### Results for crystals of space group R-3m: density, transverse speed of sound and Poisson's ratio

This table contains calculated values of density, transverse speed of sound and Poisson's ratio for 14 crystals of space group R-3m. The calculations used PET-OMAD-S and were carried out in UPET 0.3.1.

| crystal | density (g/cm³) | transverse speed of sound (km/s) | Poisson's ratio |
|---|---|---|---|
| Pd5Pt3 | 15.8 | 1.8 | 0.3960 |
| TaCu | 13.5 | 1.6 | 0.4062 |
| Hf4TaC5 | 13.3 | 3.6 | 0.2178 |
| TaMo2B6 | 9.2 | 4.3 | 0.2488 |
| ZrMoN2 | 8.3 | 3.2 | 0.3654 |
| CdPbSe2 | 7.9 | 1.7 | 0.3159 |
| KTlO2 | 7.3 | 2.1 | 0.3127 |
| ScGaIn2N4 | 7.3 | 3.6 | 0.2828 |
| Ga4C3 | 6.1 | 3.8 | 0.2359 |
| Y6ScAlN8 | 5.7 | 4.4 | 0.2411 |
| MgZrH6 | 3.7 | 4.0 | 0.2439 |
| Cs2BrCl | 3.6 | 1.3 | 0.2830 |
| Si2B13 | 2.4 | 6.1 | 0.2342 |
| K5Br2Cl3 | 2.4 | 1.9 | 0.2857 |

A higher transverse speed of sound is mostly accompanied by a lower Poisson's ratio. ZrMoN2 and Cs2BrCl deviate from this tendency. ZrMoN2 has the higher transverse speed of sound of the two (3.2 km/s against 1.3 km/s), yet its Poisson's ratio is higher than that of Cs2BrCl (0.3654 against 0.2830). The largest value of Poisson's ratio is found for TaCu, the smallest for Hf4TaC5. The two values are 0.4062 and 0.2178.